### Calculated effective electron mass and minimum direct gap for crystals of four elements

The table lists effective electron mass and minimum direct gap for 12 crystals of four elements, calculated with GLLB-SC in GPAW 26.7.0. The calculations used structures previously relaxed with r2SCAN. The mean atomic mass is not a calculated result. It follows from the formula.

| crystal | mean atomic mass (u) | electron mass (mₑ) | minimum direct gap (eV) |
|---|---|---|---|
| Cs2NaYCl6 (Fm-3m) | 59.0 | 1.388 | 8.720 |
| Si2GeSnO8 (P3) | 31.3 | 0.742 | 6.724 |
| ZnCdHgTe3 (Cm) | 126.9 | 0.046 | 0.685 |
| Al2GaInP4 (Pm) | 45.3 | 0.293 | 2.539 |
| BePb2SeS2 (P3m1) | 94.4 | 0.663 | 2.298 |
| Ba2TlPCl2 (P-6m2) | 96.8 | 0.559 | 2.035 |
| MgZnCd4S6 (P3m1) | 61.0 | 0.207 | 2.748 |
| Zr2Pb4Sb2O13 (Imm2) | 69.7 | 0.401 | 4.023 |
| Ti2SiSnO8 (Pmmm) | 30.9 | 0.997 | 3.313 |
| Mg2Pb2Te3Se (Fmm2) | 115.6 | 0.455 | 2.152 |
| MgSc4ZnO8 (F-43m) | 28.4 | 0.572 | 6.549 |
| ZrSi2GeO8 (C2/m) | 29.0 | 0.466 | 5.883 |

Where the minimum direct gap is larger, the mean atomic mass is usually lower. Compare Cs2NaYCl6 with Ti2SiSnO8: minimum direct gap 8.720 eV and 3.313 eV, mean atomic mass 59.0 u and 30.9 u. Here the larger minimum direct gap comes with the higher mean atomic mass. The 5 crystals that contain oxygen have a mean minimum direct gap of 5.298 eV, the others one of 3.025 eV.